### Calculated ionisation energy and minimum direct gap for films with (11-20) faces that contain sulfur

For 10 films with (11-20) faces that contain sulfur, the ionisation energy and minimum direct gap below were calculated with LDA in SIESTA. All calculations use structures relaxed earlier with PBEsol.

| crystal | crystal structure | film | ionisation energy (eV) | minimum direct gap (eV) |
|---|---|---|---|---|
| Zn3BeSeS3(11-20) | R3m | 7.5 Å | 6.141 | 2.895 |
| Zn3SeS2(11-20) | R3m | 7.7 Å | 6.120 | 2.705 |
| Zn4CdS5(11-20) | R3m | 5.8 Å | 6.375 | 2.644 |
| ZnHgS2(11-20) | P3m1 | 3.9 Å | 6.119 | 2.604 |
| Zn2SeS(11-20) | R3m | 7.8 Å | 6.004 | 2.459 |
| Pb5SeS4(11-20) | R-3m | 4.2 Å | 4.878 | 1.625 |
| GeSnSeS(11-20) | R3m | 4.0 Å | 4.939 | 1.410 |
| Na3LiS4(11-20) | P-6m2 | 6.5 Å | 4.197 | 1.133 |
| Mg2SeS(11-20) | R-3m | 9.4 Å | 4.808 | 0.908 |
| Sn5Se4S(11-20) | R-3m | 8.4 Å | 4.733 | 0.783 |

- The highest ionisation energy belongs to Zn4CdS5(11-20), the lowest to Na3LiS4(11-20).
- Minimum direct gap and ionisation energy mostly rise together here.
- Compare Zn3BeSeS3(11-20) and Zn4CdS5(11-20): the minimum direct gap is 2.895 eV against 2.644 eV, the ionisation energy 6.141 eV against 6.375 eV, so Zn3BeSeS3(11-20) combines a larger minimum direct gap with an ionisation energy that is lower.
- Mean ionisation energy: 6.152 eV for the 5 crystals that contain zinc, 4.711 eV for the rest.